Below you will find density of states near the Fermi level, volume per atom and lattice parameter c of 10 crystals of space group Pmn2_1. The numbers come from PW91 calculations run in SIESTA. The mean atomic mass in the table is not a calculated result. It follows directly from the formula.

```
crystal  mean atomic mass (u)  DOS within 0.2 eV of the Fermi level (states/eV per atom)  volume per atom (Å³)  c (Å)
Pt2SiGe                122.72                                                        0.2                16.383   6.11
Pd2SiGe                 78.39                                                        0.3                16.035   6.33
Ni2SiGe                 54.53                                                        0.3                13.105   5.79
CoNiSi2                 43.45                                                        0.3                12.077   5.80
CoAuSi2                 78.02                                                        0.4                14.543   5.99
CoNiGe2                 65.72                                                        0.4                13.593   5.95
TiPdSi2                 52.61                                                        0.4                14.791   5.10
HfTiN                   80.12                                                        0.5                14.059   5.11
Ir2SiGe                121.29                                                        0.5                15.358   6.35
Al2CoNi                 42.90                                                        0.7                12.215   4.98
```

- The largest lattice parameter c in the table belongs to Ir2SiGe, at 6.35 Å, and the smallest to Al2CoNi, at 4.98 Å.
- In most cases a larger lattice parameter c goes along with a higher mean atomic mass.
- CoNiGe2 goes against this: its lattice parameter c is larger than that of HfTiN (5.95 Å against 5.11 Å), yet its mean atomic mass is lower (65.72 u against 80.12 u).
- Close lattice parameter c values do not guarantee close mean atomic mass values. Pd2SiGe and Ir2SiGe sit at 6.33 Å and 6.35 Å for lattice parameter c, but at 78.39 u and 121.29 u for mean atomic mass.
- If we split the table, the 5 crystals that contain germanium come to 6.11 Å on average for lattice parameter c, and the remaining ones to 5.40 Å.

As a rule, PW91 gives slightly too large volumes and therefore slightly too low densities.